Calculations with r2SCAN0 in VASP gave the band gaps of 9 crystals of space group R32, which are collected in this table. The crystal structures had been relaxed with PBEsol before these calculations. The mean atomic mass was taken from the formula and was not calculated.

| crystal | band gap (eV) | mean atomic mass (u) |
|---|---|---|
| SrTiBi2O6 | 2.5 | 65 |
| SrLa2TiO6 | 4.6 | 51 |
| LaLuAl2O6 | 7.8 | 46 |
| LaAl2InO6 | 4.6 | 40 |
| LaYAl2O6 | 7.4 | 38 |
| LaScAl2O6 | 6.7 | 33 |
| ScGaO3 | 6.9 | 33 |
| SrTi2B2O7 | 1.7 | 26 |
| ScAlO3 | 7.6 | 24 |

Of the crystals in the table, LaLuAl2O6 had the largest band gap, at 7.8 eV, and SrTi2B2O7 the smallest, at 1.7 eV. In this set of crystals, the band gap gave no clear indication of the mean atomic mass. A mean band gap of 2.9 eV was found for the 3 crystals that contain titanium, compared with 6.8 eV for the remaining ones.